The table lists the density, formation energy, shear modulus and minimum optical phonon frequency of 9 crystals of two elements, calculated with SevenNet-0+D3(BJ) in SevenNet 0.13.0.

| crystal | density (g/cm³) | formation energy (eV/atom) | shear modulus (GPa) | min. optical phonon at Γ (cm⁻¹) |
|---|---|---|---|---|
| Sn3N4 (I-43d) | 6.5 | 0.1246 | 38.41 | 72.48 |
| Sn3N4 (P6_3/m) | 5.7 | 0.1436 | 27.98 | 55.96 |
| Sb2Se3 (R-3m) | 6.1 | -0.3060 | 13.87 | 38.84 |
| Sb2S3 (R-3m) | 4.8 | -0.3528 | 13.87 | 41.23 |
| Sb2Te3 (R-3m) | 6.6 | -0.1490 | 12.19 | 44.20 |
| CdSe (wurtzite) | 5.5 | -0.5679 | 11.37 | 32.25 |
| InSe (P6_3/mmc) | 5.4 | -0.5026 | 8.83 | 10.58 |
| InSe (R3m) | 5.4 | -0.5014 | 7.16 | 15.89 |
| P2Se3 (P2_1/c) | 4.1 | -0.0131 | 6.67 | 15.34 |

Of all entries, Sn3N4 (I-43d) has the highest minimum optical phonon frequency (72.48 cm⁻¹) and InSe (P6_3/mmc) the lowest minimum optical phonon frequency (10.58 cm⁻¹). In general, the shear modulus is higher where the minimum optical phonon frequency is higher. Sb2Te3 and Sb2Se3 are one exception to this tendency: Sb2Te3 has the higher minimum optical phonon frequency (44.20 cm⁻¹ against 38.84 cm⁻¹), yet its shear modulus is lower (12.19 GPa against 13.87 GPa).